Listed here are band gap, ionisation energy and electron affinity for 9 films that contain tellurium. The values were obtained from calculations with LAK in VASP 6.6.1. The geometries used here were obtained from an earlier relaxation with PBEsol.

| crystal | crystal structure | film | band gap (eV) | ionisation energy (eV) | electron affinity (eV) |
|---|---|---|---|---|---|
| MgTe(10-10) | wurtzite | 11.9 Å | 3.24 | 6.12 | 2.88 |
| MgZnCd3Te5(11-20) | R3m | 9.0 Å | 2.23 | 5.58 | 3.35 |
| Zn5TeSeS3(100) | Imm2 | 7.9 Å | 2.10 | 5.31 | 3.21 |
| CdPbTeSe(11-20) | P3m1 | 6.9 Å | 1.90 | 5.13 | 3.23 |
| Cd2Hg3Te4Se(100) | Imm2 | 9.1 Å | 1.21 | 5.24 | 4.03 |
| CaTe(110) | rock salt | 6.7 Å | 1.19 | 4.13 | 2.94 |
| PbTe(001) | rock salt | 16.1 Å | 1.14 | 4.55 | 3.41 |
| Hg2TeSe(110) | – | 9 Å, Te at the surface | 0.77 | 4.85 | 4.08 |
| BiSbTe2Se(010) | Cm | 6.4 Å | 0.30 | 4.63 | 4.33 |

The band gap is largest for MgTe(10-10) and smallest for BiSbTe2Se(010), with values of 3.24 eV and 0.30 eV respectively. In general, the band gap is larger where the ionisation energy is higher. One exception is given by Hg2TeSe(110) and CaTe(110), with values of ionisation energy of 4.85 eV and 4.13 eV and values of band gap of 0.77 eV and 1.19 eV. Here the crystal with the higher ionisation energy, Hg2TeSe(110), has the smaller band gap.